Mean nearest-neighbour distance, density of states near the Fermi level and work function in a set of films with (111) faces

The 10 films with (111) faces in the table below are compared by their mean nearest-neighbour distance, density of states near the Fermi level and work function, which were computed with VASP at the PBE level.

```
crystal,crystal structure,film,mean nearest-neighbour distance (Å),DOS within 0.2 eV of the Fermi level (states/eV per atom),work function (eV)
Rh(111),fcc,6.6 Å,2.658,1.746,5.1
ZrIr3(111),Cu3Au type,6.9 Å,2.752,1.202,4.8
Fe3Ni(111),Cu3Au type,4.1 Å,2.501,1.178,4.7
Mo(111),bcc,6.4 Å,2.621,1.096,3.9
Au3Pt2(111),–,"12 Å, Pt at the surface",2.860,0.580,5.7
Sn(111),fcc,13.9 Å,3.275,0.531,3.8
PtSn2(111),fluorite,11.3 Å,2.789,0.435,4.1
InAg3(111),–,"10 Å, Ag at the surface",2.967,0.419,4.3
AlAg(111),–,"10 Å, Al at the surface",2.848,0.399,4.2
Ag(111),fcc,14.4 Å,2.916,0.292,4.4
```

Crystals with a larger mean nearest-neighbour distance tend to have a lower density of states near the Fermi level, although this is a general tendency and not a strict rule. Not all crystals fit this pattern, as the case of Sn(111) and AlAg(111) shows: the mean nearest-neighbour distance of Sn(111) is larger (3.275 Å against 2.848 Å), while its density of states near the Fermi level is higher (0.531 states/eV per atom against 0.399 states/eV per atom). Another case that goes against the trend involves Rh(111) and Fe3Ni(111), where the mean nearest-neighbour distance of Rh(111) (2.658 Å) is larger than that of Fe3Ni(111) (2.501 Å), while the density of states near the Fermi level of Rh(111), at 1.746 states/eV per atom, is higher than that of Fe3Ni(111), at 1.178 states/eV per atom. The mean density of states near the Fermi level of the other crystals is 0.967 states/eV per atom, while the 3 that contain silver reach a mean of 0.370 states/eV per atom. The density of states near the Fermi level ranges from 0.292 states/eV per atom for Ag(111), which has the lowest density of states near the Fermi level, up to 1.746 states/eV per atom for Rh(111), which has the highest density of states near the Fermi level.